### Calculated minimum direct gaps of crystals of space group Pm

None of the numbers below were measured. The minimum direct gaps of these 10 crystals of space group Pm were calculated with LDA (VWN) in FLEUR MaX-R8.1. These calculations start from structures that had already been relaxed with another method, PBE+D3(BJ). Mean atomic masses need no calculations of this kind, since the formula fixes them.

| crystal | minimum direct gap (eV) | mean atomic mass (u) |
|---|---|---|
| Bi3SbTe6 | 0.17 | 151.43 |
| W4Se5S3 | 1.12 | 102.20 |
| HfPtSe2S2 | 0.63 | 99.27 |
| PtSnSe2S2 | 0.49 | 89.31 |
| In2SeS | 0.29 | 85.17 |
| Sn2SeS3 | 0.92 | 68.76 |
| WMoS4 | 1.56 | 68.01 |
| Mo4TeSeS6 | 1.09 | 65.23 |
| Mo4Se3S5 | 1.17 | 65.08 |
| Mo4SeS7 | 1.28 | 57.27 |

WMoS4 has the largest minimum direct gap in the table, at 1.56 eV, and Bi3SbTe6 the smallest, at 0.17 eV. A larger minimum direct gap mostly comes with a lower mean atomic mass. The trend does not hold for W4Se5S3 and In2SeS. With 1.12 eV against 0.29 eV, W4Se5S3 is the one whose minimum direct gap is larger, but its mean atomic mass is higher (102.20 u against 85.17 u). Averaged over the 4 crystals that contain molybdenum, the minimum direct gap is 1.27 eV. Averaged over all the others, it is 0.60 eV.